### Computed maximum shift of a host atom, outward shift of the neighbours, density of states near the Fermi level and defect formation energy for a set of point defects in crystals that contain copper

The following table reports calculated maximum shift of a host atom, outward shift of the neighbours, density of states near the Fermi level and defect formation energy for 11 point defects in crystals that contain copper. The calculations were made with LDA, and VASP 6.6.1 was used throughout.

<table>
<tr><th>crystal</th><th>crystal structure</th><th>defect</th><th>max. shift of a host atom (Å)</th><th>mean outward shift of neighbours (Å)</th><th>DOS within 0.4 eV of the Fermi level (states/eV per atom)</th><th>defect formation energy (eV)</th></tr>
<tr><td>MgCuO2</td><td>I4_1/amd</td><td>Cu vacancy, cell of 31 atoms</td><td>0.183</td><td>0.2</td><td>0.361</td><td>0.9</td></tr>
<tr><td>BaCuP</td><td>P6_3/mmc</td><td>Cu vacancy, cell of 23 atoms</td><td>0.106</td><td>0.1</td><td>0.312</td><td>0.9</td></tr>
<tr><td>Al5Ni2Cu2Pt</td><td>P3m1</td><td>Al-on-Cu antisite (next to 7 Al, 3 Cu and 1 Pt), cell of 30 atoms</td><td>0.189</td><td>0.1</td><td>0.279</td><td>-0.2</td></tr>
<tr><td>YCu4Pt</td><td>F-43m</td><td>Pt vacancy, cell of 23 atoms</td><td>0.028</td><td>0.0</td><td>0.466</td><td>2.6</td></tr>
<tr><td>Hf2Cu</td><td>I4/mmm</td><td>Cu vacancy, cell of 26 atoms</td><td>0.105</td><td>0.0</td><td>0.571</td><td>1.2</td></tr>
<tr><td>Al2CoCu</td><td>P4/mmm</td><td>Cu-on-Al antisite, cell of 32 atoms</td><td>0.055</td><td>0.0</td><td>0.448</td><td>0.9</td></tr>
<tr><td>ZnCuO2</td><td>P3m1</td><td>Cu-on-Zn antisite, cell of 36 atoms</td><td>0.059</td><td>0.0</td><td>0.704</td><td>2.1</td></tr>
<tr><td>TiCu</td><td>P4/nmm</td><td>Cu vacancy, −1.5% biaxial strain in the (001) plane, cell of 31 atoms</td><td>0.070</td><td>0.0</td><td>0.599</td><td>1.3</td></tr>
<tr><td>Be3Cu</td><td>C2/m</td><td>Be vacancy (site 2 of 3), cell of 23 atoms</td><td>0.171</td><td>0.0</td><td>0.179</td><td>0.8</td></tr>
<tr><td>CuSn</td><td>NiAs type</td><td>Cu vacancy, cell of 31 atoms</td><td>0.087</td><td>-0.1</td><td>0.316</td><td>0.6</td></tr>
<tr><td>Hf3Cu4Ge2</td><td>P-62m</td><td>Cu vacancy (9-fold site), cell of 26 atoms</td><td>0.260</td><td>-0.1</td><td>0.373</td><td>1.1</td></tr>
</table>

In general, a higher density of states near the Fermi level is accompanied by a higher defect formation energy, though the relation is not strict. An exception is found in the Cu vacancy in TiCu and the Pt vacancy in YCu4Pt. The density of states near the Fermi level of the Cu vacancy in TiCu is higher (0.599 states/eV per atom against 0.466 states/eV per atom), but its defect formation energy, at 1.3 eV, is lower than that of the Pt vacancy in YCu4Pt, at 2.6 eV. At the upper end of the range in defect formation energy stands the Pt vacancy in YCu4Pt, with 2.6 eV. At the lower end stands the Al-on-Cu antisite in Al5Ni2Cu2Pt, with -0.2 eV.